Computed band gaps for crystals of space group F-43m that contain chlorine

For 8 crystals of space group F-43m that contain chlorine, the band gaps were calculated with HSE06@PBE using GPAW 26.7.0, and the results are given in the table. The geometries used here had been obtained beforehand by relaxation with PBE. The mean atomic mass is not a result of the calculations but follows directly from the chemical formula.

| crystal | mean atomic mass (u) | band gap (eV) |
|---|---|---|
| CsRbInAgCl6 | 65.38 | 2.33 |
| CsRbPtCl6 | 69.57 | 3.38 |
| CsKTeCl6 | 56.92 | 3.47 |
| CsKSnCl6 | 55.94 | 3.85 |
| CsRbZrCl6 | 58.03 | 5.36 |
| TlClO4 | 50.64 | 6.23 |
| KClO4 | 23.09 | 7.00 |
| CsClO4 | 38.73 | 7.18 |

The band gap is largest for CsClO4 (7.18 eV) and smallest for CsRbInAgCl6 (2.33 eV). Crystals with a larger band gap tend to have a lower mean atomic mass. One deviation is seen for CsRbPtCl6 compared with CsRbInAgCl6: the band gap is larger for CsRbPtCl6 (3.38 eV) than for CsRbInAgCl6 (2.33 eV), whereas the mean atomic mass of CsRbPtCl6 (69.57 u) is higher than that of CsRbInAgCl6 (65.38 u). When the table is divided into the 3 crystals that contain oxygen and the others, mean band gaps of 6.80 eV and 3.68 eV are found, respectively.